**Comparing films with (110) faces by surface energy, density of states near the Fermi level and work function**

The following table holds results for 11 films with (110) faces, namely their surface energy, density of states near the Fermi level and work function. These were computed with PBEsol in VASP 6.6.1.

| crystal | crystal structure | film | surface energy (J/m²) | DOS within 0.2 eV of the Fermi level (states/eV per atom) | work function (eV) |
|---|---|---|---|---|---|
| RhO2(110) | rutile | 9.5 Å | 1.4 | 0.781 | 6.5 |
| LaNi2SiGe(110) | I4mm | 8.2 Å | 1.5 | 0.678 | 3.9 |
| CoNiSi2(110) | P4/mmm | 11.8 Å | 1.0 | 0.573 | 4.9 |
| NiPtSiGe(110) | P4mm | 9.5 Å | 0.8 | 0.246 | 4.9 |
| Ti2Si3Ge(110) | C222_1 | 6.0 Å | 1.9 | 0.785 | 4.7 |
| InPd(110) | CsCl type | 11.5 Å | 0.9 | 0.430 | 4.6 |
| TiV2W(110) | Heusler | 8.7 Å | 2.6 | 1.596 | 4.7 |
| VRuSi(110) | half-Heusler | 10.0 Å | 2.1 | 1.110 | 4.2 |
| AlIr(110) | CsCl type | 10.6 Å | 2.1 | 0.323 | 5.1 |
| V(110) | bcc | 10.5 Å | 2.7 | 1.617 | 4.9 |
| FeNi2Pt(110) | Pmmm | 6.3 Å | 2.1 | 1.025 | 5.3 |

In this table, a higher density of states near the Fermi level mostly goes along with a higher surface energy. One exception is RhO2(110) compared with AlIr(110): its density of states near the Fermi level is higher, 0.781 states/eV per atom against 0.323 states/eV per atom, but its surface energy of 1.4 J/m² is lower than the 2.1 J/m² of AlIr(110). Among the crystals, 3 contain vanadium. Their mean density of states near the Fermi level is 1.441 states/eV per atom, compared with 0.605 states/eV per atom for the remaining ones.